For 10 point defects in crystals that contain iron, the table gives the density of states near the Fermi level and maximum atomic spin moment that SIESTA yields at the PBE level.

```
crystal     crystal structure                                      defect  DOS within 0.4 eV of the Fermi level (states/eV per atom)  max. spin moment of an atom (μB)
Ga4FeAgSe8                 C2           Fe interstitial, cell of 29 atoms                                                      0.287                              3.42
Fe3Ni3Pt2               P-4m2                                    8.33% Ga                                                      0.892                              2.92
MgFeO2                   R-3m            O interstitial, cell of 29 atoms                                                      0.306                              3.68
Fe2Ni2CuAu                 Pm                                      25% Zn                                                      0.836                              2.71
Mg3FeB8                  Cmmm  Mg vacancy (site 2 of 2), cell of 23 atoms                                                      0.338                              1.90
BaHfFe2Si2               P4mm                Fe vacancy, cell of 23 atoms                                                      0.788                              0.35
Ga2FeNi5N2             I4/mmm                                      10% In                                                      0.553                              2.22
Fe8CN                   Fm-3m                                    6.25% Ni                                                      0.918                              2.99
FeNiB                    Amm2                  Pt-doped, cell of 24 atoms                                                      0.770                              2.21
Fe2As                  P4/nmm                As vacancy, cell of 23 atoms                                                      0.899                              2.68
```

The density of states near the Fermi level reaches its maximum for Fe8CN with 6.25% Ni (0.918 states/eV per atom) and its minimum for the Fe interstitial in Ga4FeAgSe8 (0.287 states/eV per atom). Sorting by the maximum atomic spin moment leaves the density of states near the Fermi level without any clear pattern.